What follows are the calculated maximum shift of a host atom and outward shift of the neighbours of 10 point defects in crystals that contain silicon. The method was PET-OMAD-S, and the program was UPET.

\begin{tabular}{lrrrr}
\hline
crystal & crystal structure & defect & max. shift of a host atom (Å) & mean outward shift of neighbours (Å) \\
\hline
Si2GeN4 & R3m & N vacancy (site 3 of 4), cell of 27 atoms & 0.046 & 0.0 \\
TaSi3C4 & P3m1 & Ta-on-Si antisite (site 1 of 3), cell of 32 atoms & 0.117 & 0.1 \\
Co2NiSi6 & P-3m1 & Si-on-Co antisite, cell of 36 atoms & 0.152 & 0.1 \\
NiRuSiGe & P2\_1 & Ge vacancy, cell of 31 atoms & 0.193 & -0.1 \\
SiGe3 & P2\_1/m & Ge vacancy (site 3 of 3), cell of 31 atoms & 0.553 & -0.5 \\
SiC & zinc blende & Si vacancy, cell of 53 atoms & 0.156 & 0.2 \\
W5Si6Ge4 & Cm & Ge vacancy (site 1 of 4), cell of 29 atoms & 0.219 & 0.0 \\
Si2GeSnC2 & P3m1 & C-on-Ge antisite, cell of 24 atoms & 0.275 & -0.3 \\
Ti3WSi8 & Amm2 & Ti vacancy (site 2 of 2), cell of 35 atoms & 0.200 & -0.1 \\
TiWSi4 & F222 & Si vacancy (next to 9 Si, 3 Ti and 2 W), cell of 35 atoms & 0.129 & 0.0 \\
\hline
\end{tabular}

The maximum shift of a host atom and the outward shift of the neighbours mostly pull in opposite directions. A larger maximum shift of a host atom usually comes with a smaller outward shift of the neighbours. The Si vacancy in SiC and the N vacancy in Si2GeN4 go against this tendency. The Si vacancy in SiC has the larger maximum shift of a host atom, 0.156 Å against 0.046 Å. Yet its outward shift of the neighbours is larger, 0.2 Å against 0.0 Å. The mean outward shift of the neighbours comes to -0.2 Å for the 5 crystals that contain germanium. It comes to 0.1 Å for all the others.